The density of states near the Fermi level and Fermi velocity of 6 crystals that contain zirconium are given below. These values come from calculations with PBEsol in Quantum ESPRESSO 7.5. The crystal structures were relaxed beforehand with r2SCAN. One column is not a calculated result. The mean atomic mass follows from the formula of each crystal.

```
crystal  structure  DOS within 0.2 eV of the Fermi level (states/eV per atom)  mean Fermi velocity (×10⁵ m/s)  mean atomic mass (u)
ZrNbCN      P4/mmm                                                        0.4                            7.83                    53
ZrTiN2        R-3m                                                        0.4                            6.64                    42
ZrTiN2      P4/mmm                                                        0.4                            7.16                    42
ZrWC2         Pmm2                                                        0.8                            2.92                    75
ZrSi2       I4/mmm                                                        0.8                            4.66                    49
ZrSi2     fluorite                                                        0.9                            4.64                    49
```

The density of states near the Fermi level and the Fermi velocity are roughly opposed here. A higher density of states near the Fermi level generally comes with a lower Fermi velocity. An exception to the trend: ZrSi2 (fluorite) has a higher density of states near the Fermi level than ZrWC2 (0.9 states/eV per atom against 0.8 states/eV per atom), but a higher Fermi velocity (4.64 ×10⁵ m/s against 2.92 ×10⁵ m/s). For ZrNbCN the Fermi velocity is 7.83 ×10⁵ m/s, the highest value in the table. For ZrWC2 it is 2.92 ×10⁵ m/s, the lowest value. Of the crystals in the table, 3 contain nitrogen. Their average Fermi velocity is 7.21 ×10⁵ m/s. For the remaining crystals the average is 4.07 ×10⁵ m/s.